The table below gives the maximum shift of a host atom and defect formation energy of 9 gallium vacancies in crystals that contain arsenic, calculated with LDA in GPAW.

| crystal | crystal structure | defect | max. shift of a host atom (Å) | defect formation energy (eV) |
|---|---|---|---|---|
| Ga2AsP | Cmm2 | Ga vacancy (site 4 of 4), cell of 31 atoms | 0.357 | 3.76 |
| AlGa4As5 | Cm | Ga vacancy (site 1 of 4), cell of 29 atoms | 0.331 | 3.45 |
| AlGaInAs3 | Pmm2 | Ga vacancy, cell of 23 atoms | 0.558 | 3.26 |
| GaInAs2 | P-4m2 | Ga vacancy, cell of 31 atoms | 0.323 | 3.26 |
| GaIn2As3 | I-4m2 | Ga vacancy, cell of 29 atoms | 0.295 | 3.25 |
| Ga5As4P | R3m | Ga vacancy (site 4 of 5), cell of 29 atoms | 0.312 | 3.21 |
| Ga5In3As8 | Amm2 | Ga vacancy (site 3 of 3), cell of 31 atoms | 0.346 | 3.19 |
| Ga3InAs4 | P-4m2 | Ga vacancy (site 2 of 2), cell of 31 atoms | 0.297 | 3.17 |
| AlGa3Sb2As2 | P3m1 | Ga vacancy (next to 1 As and 3 Sb), cell of 31 atoms | 0.361 | 1.89 |

Of the crystals listed, the Ga vacancy in Ga2AsP has the highest defect formation energy, at 3.76 eV, and the Ga vacancy in AlGa3Sb2As2 the lowest defect formation energy, at 1.89 eV. In this table the maximum shift of a host atom and the defect formation energy vary without any obvious connection to one another.

Energies are quoted for neutral defects and refer to atoms being exchanged with the pure elements.